**Mean nearest-neighbour distance, lattice parameter c, density and band gap for a set of crystals of space group I4_1md that contain oxygen**

This table gives calculated values of the mean nearest-neighbour distance, lattice parameter c, density and band gap for 8 crystals of space group I4_1md that contain oxygen. All values come from PBEsol calculations run in the unnamed code.

| crystal | mean nearest-neighbour distance (Å) | c (Å) | density (g/cm³) | band gap (eV) |
|---|---|---|---|---|
| NbVO4 | 1.9483 | 5.89 | 5.34 | 0.00 |
| TiTaO4 | 1.9869 | 5.98 | 7.29 | 0.00 |
| MoSnO4 | 2.0177 | 6.42 | 6.57 | 0.00 |
| TiSnO4 | 1.9645 | 6.17 | 5.66 | 1.70 |
| SnSiO4 | 1.8104 | 5.91 | 5.82 | 2.40 |
| WSnO4 | 1.9838 | 6.57 | 8.18 | 0.00 |
| ZrTiO4 | 1.9628 | 6.19 | 4.89 | 2.37 |
| GeSnO4 | 1.9132 | 6.10 | 6.53 | 1.06 |

If you compare the mean nearest-neighbour distance and the band gap column, you will see that a larger mean nearest-neighbour distance mostly goes with a smaller band gap. TiSnO4 and NbVO4 go against this tendency. The mean nearest-neighbour distance is 1.9645 Å for TiSnO4 and 1.9483 Å for NbVO4, so it is larger for TiSnO4, but the band gap of TiSnO4 is larger: 1.70 eV compared with 0.00 eV. Keep in mind that PBEsol usually gives band gaps that are smaller than measured.